UPET was used to calculate the formation energy and density of 14 crystals that contain germanium with PET-OMAD-S, and the results were entered in the table.

```
crystal         structure  formation energy (eV/atom)  density (g/cm³)
SiGe6C5                Cm                       0.659             5.43
Ge5C3                P3m1                       0.470             5.65
Ge5Sn2Pb3             R3m                       0.182             6.67
InCdGe       half-Heusler                       0.130             6.76
Si2Ge3Sn3            P3m1                       0.083             5.00
Si5Ge3               C2/c                       0.008             3.56
Hg2Ge2N3Cl3            R3                      -0.003             6.81
Cu4SiGe              Imma                      -0.009             7.59
Ge2BiSbTe5             Cm                      -0.089             6.73
MgZnGe2Te6             Pm                      -0.172             5.91
Mo4SiGe7               Pm                      -0.293             8.36
ZrTaGe2              R-3m                      -0.450             9.33
SrAuGe3              I4mm                      -0.469             7.86
LaIrGe3              I4mm                      -0.750             9.36
```

LaIrGe3 showed the highest density in the table (9.36 g/cm³), while the lowest density, 3.56 g/cm³, was found for Si5Ge3. The table showed a tendency for crystals of higher formation energy to have a lower density. Compared with Si5Ge3, Ge5C3 had a higher formation energy, 0.470 eV/atom against 0.008 eV/atom, but a higher density, 5.65 g/cm³ against 3.56 g/cm³, contrary to the tendency.

The calculations did not settle whether each of these crystals can be made. Some of them exist only on paper.